## Density of states near the Fermi level and work function across films with (100) faces

The numbers below are calculated, not measured. They give density of states near the Fermi level and work function for 8 films with (100) faces, from HSEsol runs in the unnamed plane-wave code. The structures were relaxed with r2SCAN before these calculations.

<table>
<tr><th>crystal</th><th>crystal structure</th><th>film</th><th>DOS within 0.2 eV of the Fermi level (states/eV per atom)</th><th>work function (eV)</th></tr>
<tr><td>Nb2Ni(100)</td><td>I4/mcm</td><td>9.2 Å</td><td>0.841</td><td>3.663</td></tr>
<tr><td>Nb8In(100)</td><td>I4/mmm</td><td>19.7 Å</td><td>0.827</td><td>3.914</td></tr>
<tr><td>Ti2In5(100)</td><td>P4/mbm</td><td>14.9 Å</td><td>0.607</td><td>3.967</td></tr>
<tr><td>Ta2Ni3(100)</td><td>P4/nmm</td><td>6.3 Å</td><td>0.592</td><td>4.234</td></tr>
<tr><td>InSnBi(100)</td><td>I4mm</td><td>3.6 Å</td><td>0.471</td><td>4.102</td></tr>
<tr><td>CrAl(100)</td><td>P4/nmm</td><td>11.9 Å</td><td>0.413</td><td>4.272</td></tr>
<tr><td>BaPt4Si4(100)</td><td>I4/m</td><td>16.9 Å</td><td>0.223</td><td>4.211</td></tr>
<tr><td>Ca2CuO3(100)</td><td>Immm</td><td>9.7 Å</td><td>0.177</td><td>3.067</td></tr>
</table>

Of all these crystals, Nb2Ni(100) has the highest density of states near the Fermi level and Ca2CuO3(100) the lowest. The values are 0.841 states/eV per atom and 0.177 states/eV per atom. In this set, work function and density of states near the Fermi level look unrelated.